Crystals with the hcp structure and their c-axis Drude plasma energy, mean nearest-neighbour distance and lattice parameter c

This table holds the c-axis Drude plasma energy, mean nearest-neighbour distance and lattice parameter c of 13 crystals with the hcp structure. The numbers come from PBEsol calculations run in VASP.

```
crystal	c-axis Drude plasma energy (eV)	mean nearest-neighbour distance (Å)	c (Å)
Ca	3.8	3.846	6.37
Co	6.8	2.435	3.96
Ba	2.5	4.336	7.10
Li	6.5	3.048	4.98
Zr	4.5	3.151	5.12
Lu	5.5	3.348	5.37
Y	5.3	3.480	5.59
Os	9.5	2.670	4.31
Hf	4.4	3.089	4.99
Sn	10.5	3.302	5.33
Fe	7.7	2.377	3.84
Al	13.4	2.822	4.72
Pd	6.7	2.718	4.56
```

Sorting by lattice parameter c gives the same sequence as sorting by mean nearest-neighbour distance. Not a single crystal is out of place.